## Calculated Fermi velocity and volume per atom of crystals of two elements

This table contains 14 crystals of two elements together with their Fermi velocity and volume per atom. None of the values were taken from elsewhere, since I calculated all of them with LDA in GPAW 26.7.0.

| crystal | structure | mean Fermi velocity (×10⁵ m/s) | volume per atom (Å³) |
|---|---|---|---|
| Ag3Bi | P-6m2 | 8.85 | 19.636 |
| AlAg | Fd-3m | 8.81 | 16.197 |
| ScSb | rock salt | 6.96 | 23.575 |
| Al2Ir | I4/mmm | 5.51 | 13.862 |
| LaGe2 | P6/mmm | 5.39 | 22.683 |
| AlRh | NiAs type | 5.16 | 13.566 |
| LaH2 | fluorite | 5.12 | 14.303 |
| RuW | Cmmm | 4.82 | 14.272 |
| Ta2V | I4/mmm | 4.15 | 15.686 |
| PtGe | wurtzite | 3.98 | 16.436 |
| LuZn | CsCl type | 3.68 | 19.277 |
| LaH | NiAs type | 3.40 | 16.700 |
| PtGe | R-3m | 3.18 | 20.288 |
| GaCo | CsCl type | 2.56 | 11.258 |

- At the top of the range for Fermi velocity is Ag3Bi with 8.85 ×10⁵ m/s, and at the bottom is GaCo with 2.56 ×10⁵ m/s.
- The Fermi velocity and the volume per atom do not seem to be related in any clear way here.
- The mean Fermi velocity is 6.49 ×10⁵ m/s among the 3 crystals that contain aluminium and 4.74 ×10⁵ m/s among those that do not.